### Change in volume per atom and distance to the site's neighbours of point defects in crystals that contain copper

This section reports calculated values of the change in volume per atom and distance to the site's neighbours for 8 point defects in crystals that contain copper. All calculations were carried out in the unnamed plane-wave code at the PBEsol level.

| crystal | crystal structure | defect | change in volume (%) | mean distance to neighbours (Å) |
|---|---|---|---|---|
| CoCu2SnS4 | I-42m | Sb-doped, cell of 32 atoms | 4.29 | 2.62 |
| GaCuS2 | I-42d | 25% Hg | 3.30 | 2.49 |
| Al2CuAsSe2 | I-4m2 | Sb-doped, cell of 30 atoms | 1.72 | 2.56 |
| GaCuSe2 | I-42d | 6.25% Tl | 1.03 | 2.66 |
| ZnCuS2 | P3m1 | 25% P, +2% biaxial strain in the (0001) plane | 0.30 | 2.33 |
| SrCuO2 | P4/mmm | Li-doped, cell of 32 atoms | -0.08 | 2.03 |
| Co4Cu3 | P3m1 | 5.56% Ni | -0.18 | 2.49 |
| BaCu3O4 | Cmmm | Al-doped, cell of 32 atoms | -0.33 | 1.81 |

- The largest distance to the site's neighbours in the table belongs to GaCuSe2 with 6.25% Tl (2.66 Å), whereas the smallest distance to the site's neighbours is found for Al-doped BaCu3O4 (1.81 Å).
- Ordering the crystals by change in volume per atom shows that the distance to the site's neighbours mostly follows. Those with a larger change in volume per atom usually have a larger distance to the site's neighbours.
- Against this tendency, GaCuS2 with 25% Hg has a larger change in volume per atom than GaCuSe2 with 6.25% Tl (3.30 % and 1.03 %) but a smaller distance to the site's neighbours (2.49 Å and 2.66 Å).